# Degree of spin polarisation near the Fermi level, net spin moment per atom and mean nearest-neighbour distance of crystals of space group Immm

Below are 9 crystals of space group Immm. For each, degree of spin polarisation near the Fermi level, net spin moment per atom and mean nearest-neighbour distance were computed with PBE in Quantum ESPRESSO 7.5.

| crystal | degree of spin polarisation (%) | net moment per atom (μB) | mean nearest-neighbour distance (Å) |
|---|---|---|---|
| MnFeCo2 | 8.57 | 2.223 | 2.450 |
| Fe2Ni3 | 63.43 | 1.450 | 2.498 |
| Ni2Pd | 82.38 | 0.595 | 2.550 |
| Ni2Pt | 73.91 | 0.591 | 2.575 |
| Ni3Pd2 | 80.52 | 0.558 | 2.501 |
| Hf3V2N5 | 32.39 | 0.328 | 2.189 |
| Sr3Ni2O5 | 58.38 | 0.074 | 2.115 |
| Sc3FeC4 | 5.37 | 0.073 | 1.871 |
| Zr2VCN2 | 2.74 | 0.024 | 2.218 |

The mean nearest-neighbour distance ranges from 1.871 Å for Sc3FeC4 to 2.575 Å for Ni2Pt. Degree of spin polarisation near the Fermi level and mean nearest-neighbour distance go together, as a rule. A higher degree of spin polarisation near the Fermi level mostly comes with a larger mean nearest-neighbour distance. Sr3Ni2O5 breaks the tendency. With 58.38 %, its degree of spin polarisation near the Fermi level is higher than the 8.57 % of MnFeCo2. Its mean nearest-neighbour distance of 2.115 Å is smaller than the 2.450 Å of MnFeCo2.